Calculated lattice parameter a and formation energy for crystals with the spinel structure

This table gives calculated values of the lattice parameter a and formation energy for 10 crystals with the spinel structure. All calculations were carried out with SevenNet-0 in SevenNet.

```
crystal  a (Å)  formation energy (eV/atom)
Co2CuS4   9.48                      −0.429
In2CdS4  11.03                      −0.596
MgIn2S4  10.88                      −0.795
Ti2CuS4  10.02                      −1.176
ZnIn2O4   9.05                      −1.549
Ga2CdO4   8.75                      −1.668
MgIn2O4   9.07                      −1.907
MgGa2O4   8.46                      −2.166
CdAl2O4   8.47                      −2.461
MgAl2O4   8.17                      −3.015
```

As the formation energy becomes higher, the lattice parameter a mostly becomes larger too, with some exceptions. The trend does not hold everywhere. Compare Co2CuS4 and MgIn2S4, with a formation energy of −0.429 eV/atom and −0.795 eV/atom respectively. Although Co2CuS4 has the higher formation energy, its lattice parameter a of 9.48 Å is smaller than the 10.88 Å found for MgIn2S4. The series MgAl2O4 −3.015 eV/atom, MgGa2O4 −2.166 eV/atom, MgIn2O4 −1.907 eV/atom differs in one element only, taken successively down its group. Along it, the formation energy rises each time. Of the crystals in the table, Co2CuS4 has the highest formation energy (−0.429 eV/atom) and MgAl2O4 the lowest formation energy (−3.015 eV/atom).